For 13 crystals that contain nickel, the table gives the density and mean nearest-neighbour distance. These values come from calculations with PET-OMat-S, carried out in UPET. The mean atomic mass comes straight from the formula and is not an outcome of the calculations.

| crystal | density (g/cm³) | mean atomic mass (u) | mean nearest-neighbour distance (Å) |
|---|---|---|---|
| CaNi2O4 (I4_1/a) | 4.49 | 31.64 | 1.9386 |
| MgCo4NiO8 (F-43m) | 5.51 | 31.91 | 1.9299 |
| Ni20Sn3B6 (Fm-3m) | 8.72 | 54.99 | 2.1538 |
| LaNiC2 (Amm2) | 6.59 | 55.41 | 1.8786 |
| Fe2Ni (antifluorite) | 6.98 | 56.79 | 2.3609 |
| MnFeNi6 (P4/mmm) | 8.62 | 57.87 | 2.4916 |
| NiCu (P-6m2) | 9.03 | 61.12 | 2.4902 |
| ZrHfNi4Si4 (Cmmm) | 7.50 | 61.68 | 2.3903 |
| Al4Ni2AgIr (P4/mmm) | 8.02 | 65.68 | 2.5880 |
| FeNiAs4 (R-3m) | 7.09 | 69.04 | 2.4825 |
| TbCo2Ni3 (Cmmm) | 9.21 | 75.48 | 2.4764 |
| Ni3Pd3Sn2 (Pm) | 10.29 | 91.59 | 2.6604 |
| Ni3Pt5 (Cmm2) | 17.06 | 143.93 | 2.6241 |

Of all the crystals listed, Ni3Pd3Sn2 has the largest mean nearest-neighbour distance (2.6604 Å) and LaNiC2 the smallest (1.8786 Å). As a rule, though not a strict one, the crystals with a higher mean atomic mass are also those with a larger mean nearest-neighbour distance. The tendency does not always hold. For TbCo2Ni3 the mean atomic mass is 75.48 u, for MnFeNi6 it is 57.87 u. The mean nearest-neighbour distance of TbCo2Ni3 is 2.4764 Å, which is smaller than the 2.4916 Å of MnFeNi6.